This memo covers 11 crystals that contain niobium. Their minimum direct gaps were calculated with Quantum ESPRESSO using r2SCAN, and the results are tabulated below. Before these calculations, all structures had been relaxed using PBE. Unlike the other columns, the mean atomic mass is fixed by the formula and not calculated.

<table>
<tr><th>crystal</th><th>structure</th><th>minimum direct gap (eV)</th><th>mean atomic mass (u)</th></tr>
<tr><td>LaNbO4</td><td>I4_1/a</td><td>4.72</td><td>49.30</td></tr>
<tr><td>LiNbO3</td><td>R-3</td><td>4.39</td><td>29.57</td></tr>
<tr><td>KNbO3</td><td>R3m</td><td>3.78</td><td>36.00</td></tr>
<tr><td>KNbO3</td><td>Amm2</td><td>3.50</td><td>36.00</td></tr>
<tr><td>TaNbH2O6</td><td>R3</td><td>3.27</td><td>37.19</td></tr>
<tr><td>Li2NbVO6</td><td>R3</td><td>3.09</td><td>25.37</td></tr>
<tr><td>Nb2O5</td><td>Pbam</td><td>2.95</td><td>37.97</td></tr>
<tr><td>ScNbO4</td><td>P-4m2</td><td>2.54</td><td>33.64</td></tr>
<tr><td>TaNbAg2O6</td><td>R3</td><td>2.42</td><td>58.56</td></tr>
<tr><td>LiNbO2</td><td>P6_3/mmc</td><td>1.82</td><td>32.96</td></tr>
<tr><td>NaLiNbPS6</td><td>R3</td><td>1.21</td><td>34.62</td></tr>
</table>

The mean atomic mass shows no clear dependence on the minimum direct gap in these results. The largest minimum direct gap belongs to LaNbO4 (4.72 eV) and the smallest to NaLiNbPS6 (1.21 eV).